## Surface energy and work function across a set of films with (010) faces

We calculated the surface energy and work function of 7 films with (010) faces with PBEsol, using VASP. The results are shown in the table below.

| crystal | crystal structure | film | surface energy (J/m²) | work function (eV) |
|---|---|---|---|---|
| VPt2(010) | Immm | 9.4 Å | 3.074 | 4.861 |
| Al2Fe3Si3(010) | P-1 | 11.8 Å | 2.069 | 4.784 |
| Ni2Pd3PtSi3(010) | Amm2 | 5.3 Å | 2.144 | 4.742 |
| TaNbSb2(010) | Imm2 | 9.3 Å | 1.966 | 4.627 |
| TiSiGe(010) | Fdd2 | 4.3 Å | 1.771 | 4.207 |
| Al3Cu(010) | C2/m | 8.4 Å | 1.115 | 4.109 |
| Ti9Se2(010) | Pbam | 23.0 Å | 1.572 | 3.923 |

- Among these crystals, the surface energy is highest for VPt2(010), where it reaches 3.074 J/m². It is lowest for Al3Cu(010), at 1.115 J/m².
- In this table, a higher surface energy mostly comes with a larger work function. We should read this as a tendency, since not every pair of crystals follows it.
- One exception is given by Ni2Pd3PtSi3(010) and Al2Fe3Si3(010), with values of surface energy of 2.144 J/m² and 2.069 J/m² and values of work function of 4.742 eV and 4.784 eV. Here the crystal with the higher surface energy, Ni2Pd3PtSi3(010), has the smaller work function.